Crystals of space group R3m: minimum direct gaps

For 11 crystals of space group R3m I have put together the minimum direct gaps below. None of these numbers are measured. They come from WC calculations run in FLEUR. For the crystal structures, a relaxation with another method, PBE, was done first. Only the mean atomic mass is not a calculated value here. It is taken from the formula of each crystal.

```
crystal    minimum direct gap (eV)  mean atomic mass (u)
B2PN                          1.33                    17
ScBN2                         2.55                    21
LiNbO3                        3.69                    30
NaNbO3                        3.38                    33
KNbO3                         3.31                    36
GaAlP2                        1.63                    40
Y2Sc2GaN5                     1.12                    41
Ga5As2P3                      0.69                    59
Mg2AsI                        0.64                    63
NaBiTeSe                      1.23                   110
SnPbTeS                       0.19                   121
```

- There is a tendency for a higher mean atomic mass to go with a smaller minimum direct gap. It is a tendency, not a strict rule.
- Compare NaNbO3 with B2PN: the mean atomic mass is 33 u for NaNbO3 and 17 u for B2PN, so NaNbO3 has the higher mean atomic mass. Even so, its minimum direct gap of 3.38 eV is larger than the 1.33 eV of B2PN.
- NaBiTeSe and Ga5As2P3 go against the trend as well. The mean atomic mass of NaBiTeSe is higher (110 u compared with 59 u), but its minimum direct gap (1.23 eV) is larger than that of Ga5As2P3 (0.69 eV).
- If you separate out the 3 crystals that contain niobium, their mean minimum direct gap is 3.46 eV, compared with 1.17 eV for the rest.
- Take LiNbO3 3.69 eV, NaNbO3 3.38 eV, KNbO3 3.31 eV. Only one element is replaced each time, by the next one down the same group, and the minimum direct gap goes down at each step.